**Crystals of space group Cm: density and minimum direct gap**

This table covers 10 crystals of space group Cm. Listed are density and minimum direct gap, calculated at the r2SCAN level with the unnamed code.

| crystal | density (g/cm³) | minimum direct gap (eV) |
|---|---|---|
| Ga2In2Te5S | 5.228 | 0.33 |
| MgCd4O5 | 6.022 | 0.55 |
| Al2GaIn3N6 | 5.838 | 1.04 |
| MgZn4CdO6 | 5.487 | 1.24 |
| AlGaIn2Se6 | 5.393 | 1.25 |
| Y3Al2GaIn2N8 | 6.245 | 1.96 |
| Al3Ga2InN6 | 5.036 | 2.45 |
| SiC11 | 3.443 | 2.84 |
| Sc2AlGaO6 | 4.279 | 3.44 |
| Al3GaO6 | 4.228 | 5.02 |

Of all entries, Y3Al2GaIn2N8 shows the highest density and SiC11 the lowest: 6.245 g/cm³ against 3.443 g/cm³. The table shows a tendency for minimum direct gap to be smaller where density is higher. An exception: Y3Al2GaIn2N8 has a density of 6.245 g/cm³ against 5.228 g/cm³ for Ga2In2Te5S, so the higher value, but a minimum direct gap of 1.96 eV against 0.33 eV, which is larger. Of the crystals, 5 contain indium. Their density averages 5.548 g/cm³, against 4.692 g/cm³ for the remainder.